## Calculated maximum zone-centre phonon frequency without LO shift, formation energy and minimum optical phonon frequency of crystals that contain lithium

In the table, 9 crystals that contain lithium are listed together with their maximum zone-centre phonon frequency without LO shift, formation energy and minimum optical phonon frequency, obtained from SevenNet-0 calculations performed in SevenNet 0.13.0. The mean atomic mass in the table is not a calculated result but follows from the chemical formula.

```
crystal,structure,"max. phonon at Γ, no LO shift (cm⁻¹)",formation energy (eV/atom),mean atomic mass (u),min. optical phonon at Γ (cm⁻¹)
CsLiNb2O6,R32,813,-2.26,42.17,-263.9
Li3OF,Pm-3m,753,-2.08,11.16,-229.8
LiIn3Ni6Sb3,P-6m2,334,-0.23,82.22,-72.4
LiSbSe2,R-3m,217,-0.64,71.66,-33.4
Li6GaIn5,P3m1,261,-0.27,57.12,19.1
BaLiBi,P-62m,196,-0.81,117.75,27.6
LiInIr4O8,F-43m,461,-0.78,72.76,55.8
Na5LiF6,P-3m1,446,-2.72,19.66,63.5
LiScO2,Pnma,653,-2.98,20.97,101.1
```

When the crystals are compared in pairs, the one with the higher mean atomic mass usually also has the higher formation energy. This does not hold for BaLiBi compared with Li6GaIn5. With a higher mean atomic mass, 117.75 u versus 57.12 u, BaLiBi nonetheless has a lower formation energy, −0.81 eV/atom versus −0.27 eV/atom. The lowest formation energy was calculated for LiScO2, −2.98 eV/atom, whereas LiIn3Ni6Sb3 reaches the highest formation energy in the set, −0.23 eV/atom. The mean formation energy is −0.43 eV/atom among the 3 crystals that contain indium and −1.92 eV/atom among those that do not.

In the table of phonon frequencies, negative values denote imaginary frequencies. Their presence indicates that the structure is not stable in this form.